### Calculated mean nearest-neighbour distance, Poisson's ratio, Young's modulus and Debye temperature of crystals that contain tantalum

The table lists mean nearest-neighbour distance, Poisson's ratio, Young's modulus and Debye temperature for 8 crystals that contain tantalum, calculated with PBE in VASP 6.6.1.

<table>
<tr><th>crystal</th><th>structure</th><th>mean nearest-neighbour distance (Å)</th><th>Poisson's ratio</th><th>Young's modulus (GPa)</th><th>elastic Debye temperature (K)</th></tr>
<tr><td>TiTaC2</td><td>P4/mmm</td><td>2.20</td><td>0.20</td><td>521.9</td><td>703</td></tr>
<tr><td>Ta2VB6</td><td>R-3m</td><td>1.96</td><td>0.22</td><td>504.3</td><td>727</td></tr>
<tr><td>TaCoRu2</td><td>P4/mmm</td><td>2.70</td><td>0.30</td><td>322.2</td><td>424</td></tr>
<tr><td>TaNb3Sb4</td><td>Pmm2</td><td>2.80</td><td>0.30</td><td>153.3</td><td>304</td></tr>
<tr><td>Ta3Sb</td><td>Pm-3n</td><td>2.73</td><td>0.31</td><td>217.9</td><td>298</td></tr>
<tr><td>TaNbGe2</td><td>P4/mmm</td><td>2.63</td><td>0.33</td><td>153.5</td><td>312</td></tr>
<tr><td>Ta7Nb</td><td>Im-3m</td><td>2.87</td><td>0.36</td><td>159.9</td><td>248</td></tr>
<tr><td>TaCdO3</td><td>cubic perovskite</td><td>2.18</td><td>0.36</td><td>161.3</td><td>372</td></tr>
</table>

Mean nearest-neighbour distance ranges from 1.96 Å for Ta2VB6 to 2.87 Å for Ta7Nb. By and large, the crystals with the larger mean nearest-neighbour distance are those with the lower Debye temperature. Compare TiTaC2 with TaCdO3. With 2.20 Å, TiTaC2 has the larger mean nearest-neighbour distance (against 2.18 Å), yet its Debye temperature of 703 K is higher than the 372 K of TaCdO3.